Mean nearest-neighbour distance and surface energy of films with (100) faces

Using PET-OMAD-S as implemented in UPET, we obtain the mean nearest-neighbour distance and surface energy of 16 films with (100) faces, shown in the table.

```
crystal,crystal structure,film,mean nearest-neighbour distance (Å),surface energy (J/m²)
Al2Cu(100),I4/mcm,5.9 Å,2.476,1.43
Hf3Ge2(100),P4/mbm,14.2 Å,2.678,2.16
SiGeO4(100),Pmn2_1,8.4 Å,1.753,2.22
NbMo2(100),Fmmm,7.9 Å,2.560,3.27
WMo(100),Cmmm,7.9 Å,2.641,3.98
CoIrSiGe(100),P2_1,14.1 Å,2.369,1.36
IrSi(100),Pnma,5.5 Å,2.359,2.69
NbW2(100),I4/mmm,8.0 Å,2.649,3.67
MgGa2SiN4(100),I-42m,11.4 Å,1.827,3.20
Cd5Se2S3(100),I-4m2,4.2 Å,2.482,0.33
TiAl2Cu(100),Pmn2_1,8.2 Å,2.581,1.74
TiCu(100),P4/nmm,6.2 Å,2.531,2.29
TaNb(100),Cmmm,6.5 Å,2.759,2.68
Nb3Al8(100),C2/m,13.8 Å,2.707,2.07
Si3GeC2(100),Imm2,4.7 Å,1.935,1.78
PtGe(100),Pnma,8.6 Å,2.470,1.50
```

We find no clear connection between the surface energy and the mean nearest-neighbour distance of these crystals. The 4 crystals that contain niobium have a mean surface energy of 2.92 J/m², and the others one of 2.06 J/m². Of all crystals listed, WMo(100) shows the highest surface energy, at 3.98 J/m², while Cd5Se2S3(100) shows the lowest, at 0.33 J/m².